**Density of states at the Fermi level and volume per atom across crystals of four elements**

Using PBEsol as implemented in VASP, we obtain the density of states at the Fermi level and volume per atom of 14 crystals of four elements, shown in the table.

```
crystal       structure  DOS at the Fermi level (states/eV per atom)  volume per atom (Å³)
V4Al2CO           P-3m1                                        0.606                  11.5
RuWSi3Ge           P4mm                                        0.450                  13.6
Co3W3SiGe2          P-6                                        0.977                  12.9
TaVWC3             P3m1                                        0.474                  10.0
AlGa2SbP4         P-4m2                                        0.444                  22.3
TiFe2BiO6            R3                                        0.720                  11.5
Li2TaOsSe6           R3                                        0.720                  19.7
GaInAsN            P3m1                                        0.342                  18.6
Ta2CuHgO6           R32                                        0.158                  11.8
ScHf4AlN2         P-6m2                                        0.584                  16.3
Hf3Co3SiGe2       P-62m                                        0.767                  14.4
GaInAsN      I2_12_12_1                                        0.011                  18.4
TaVSi2Ge2            Cm                                        0.336                  14.3
Zr3Co3SiGe2         P-6                                        0.754                  14.8
```

- Co3W3SiGe2 has the highest density of states at the Fermi level in the table (0.977 states/eV per atom), and GaInAsN (I2_12_12_1) has the lowest density of states at the Fermi level (0.011 states/eV per atom).
- The volume per atom and the density of states at the Fermi level show no clear relation in this table.
- Hf3Co3SiGe2 and TaVSi2Ge2 have nearly the same volume per atom (14.4 Å³ and 14.3 Å³), but their density of states at the Fermi level differs clearly (0.767 states/eV per atom against 0.336 states/eV per atom).